Young's modulus and elastic constant C44 for a set of crystals with the Heusler structure

We calculated Young's modulus and elastic constant C44 for 13 crystals with the Heusler structure with PET-MAD-S 1.6. UPET was used for all runs. The results are listed below.

\begin{tabular}{lrr}
\hline
crystal & Young's modulus (GPa) & C44 (GPa) \\
\hline
LaZnHg2 & 13.66 & 3 \\
Li2AlTl & 57.30 & 51 \\
ScAuHg2 & 59.48 & 46 \\
Hf2AlCu & 64.23 & 52 \\
Ca2AuP & 77.15 & 22 \\
LiIn2Ru & 102.63 & 67 \\
LiIn2Rh & 103.35 & 71 \\
LiIn2Ir & 112.68 & 78 \\
IrWGe2 & 159.48 & 41 \\
AlRu2Mo & 228.89 & 92 \\
TiAlRu2 & 249.99 & 94 \\
AgRu2W & 250.07 & 136 \\
NbAlRu2 & 288.78 & 104 \\
\hline
\end{tabular}

Of all crystals listed, AgRu2W has the highest elastic constant C44 (136 GPa) and LaZnHg2 the lowest (3 GPa). Crystals with a higher Young's modulus mostly have a higher elastic constant C44 as well.

Compare Ca2AuP with Li2AlTl. The Young's modulus is 77.15 GPa for Ca2AuP and 57.30 GPa for Li2AlTl. The elastic constant C44 is 22 GPa for Ca2AuP and 51 GPa for Li2AlTl, so Ca2AuP has the lower elastic constant C44 despite its higher Young's modulus. IrWGe2 and Hf2AlCu also break the trend. The Young's modulus is higher for IrWGe2: 159.48 GPa against 64.23 GPa. The elastic constant C44 of IrWGe2 is nevertheless lower than that of Hf2AlCu, at 41 GPa against 52 GPa. Of the crystals listed, 5 contain ruthenium. Their mean elastic constant C44 is 99 GPa, against 46 GPa for the others.